### Crystals that contain silver: longitudinal speed of sound, shear modulus, volume per atom and density

Listed below are 10 crystals that contain silver. Their longitudinal speed of sound, shear modulus, volume per atom and density were calculated in VASP with LDA.

```json
[
  {"crystal": "AgBr (zinc blende)", "longitudinal speed of sound (km/s)": 2.963, "shear modulus (GPa)": 3.63, "volume per atom (Å³)": 27.469, "density (g/cm³)": 5.68},
  {"crystal": "CuAgBr2 (P-4m2)", "longitudinal speed of sound (km/s)": 3.269, "shear modulus (GPa)": 6.99, "volume per atom (Å³)": 23.935, "density (g/cm³)": 5.74},
  {"crystal": "LiAgS (Cmcm)", "longitudinal speed of sound (km/s)": 2.808, "shear modulus (GPa)": 9.62, "volume per atom (Å³)": 17.074, "density (g/cm³)": 4.76},
  {"crystal": "Ag2Se (Cmcm)", "longitudinal speed of sound (km/s)": 2.562, "shear modulus (GPa)": 11.60, "volume per atom (Å³)": 20.774, "density (g/cm³)": 7.85},
  {"crystal": "AgAuS (Cmcm)", "longitudinal speed of sound (km/s)": 2.648, "shear modulus (GPa)": 14.07, "volume per atom (Å³)": 18.886, "density (g/cm³)": 9.87},
  {"crystal": "GaInAg2Te4 (Fmm2)", "longitudinal speed of sound (km/s)": 3.431, "shear modulus (GPa)": 15.80, "volume per atom (Å³)": 30.494, "density (g/cm³)": 6.20},
  {"crystal": "GaInAg2Te4 (I-4)", "longitudinal speed of sound (km/s)": 3.488, "shear modulus (GPa)": 17.61, "volume per atom (Å³)": 30.461, "density (g/cm³)": 6.21},
  {"crystal": "Ba2AgAuBi2 (P-6m2)", "longitudinal speed of sound (km/s)": 3.025, "shear modulus (GPa)": 26.22, "volume per atom (Å³)": 30.673, "density (g/cm³)": 9.00},
  {"crystal": "Ag3Sn (Cu3Au type)", "longitudinal speed of sound (km/s)": 3.837, "shear modulus (GPa)": 28.68, "volume per atom (Å³)": 17.564, "density (g/cm³)": 10.45},
  {"crystal": "AgPN2 (I-42d)", "longitudinal speed of sound (km/s)": 7.142, "shear modulus (GPa)": 86.97, "volume per atom (Å³)": 10.623, "density (g/cm³)": 6.52}
]
```

Longitudinal speed of sound ranges from 2.562 km/s for Ag2Se to 7.142 km/s for AgPN2. Mostly, a crystal with a higher longitudinal speed of sound also has a higher shear modulus. AgBr and Ag2Se go against this. AgBr has the higher longitudinal speed of sound (2.963 km/s against 2.562 km/s) but a lower shear modulus (3.63 GPa against 11.60 GPa).